Table of surface energy, maximum atomic spin moment and work function for films with (11-20) faces

7 films with (11-20) faces were calculated with PBEsol in GPAW 26.7.0. The table gives their surface energy, maximum atomic spin moment and work function.

| crystal | crystal structure | film | surface energy (J/m²) | max. spin moment of an atom (μB) | work function (eV) |
|---|---|---|---|---|---|
| CdCoTe2(11-20) | R3m | 6.4 Å | 0.305 | 1.757 | 4.9 |
| NiPd(11-20) | R-3m | 5.3 Å | 2.100 | 0.962 | 4.8 |
| MnTe(11-20) | NiAs type | 4.1 Å | 0.404 | 3.749 | 4.7 |
| FePd(11-20) | R-3m | 4.0 Å | 2.061 | 2.957 | 4.6 |
| Al2CoCu3(11-20) | R-3m | 3.9 Å | 1.227 | 1.159 | 4.5 |
| CrCdTeS(11-20) | P3m1 | 5.7 Å | 0.269 | 3.158 | 4.4 |
| AlCo(11-20) | R-3m | 9.4 Å | 2.103 | 1.067 | 4.2 |

In this set, work function shows no clear dependence on surface energy. The work function ranges from 4.2 eV for AlCo(11-20) to 4.9 eV for CdCoTe2(11-20).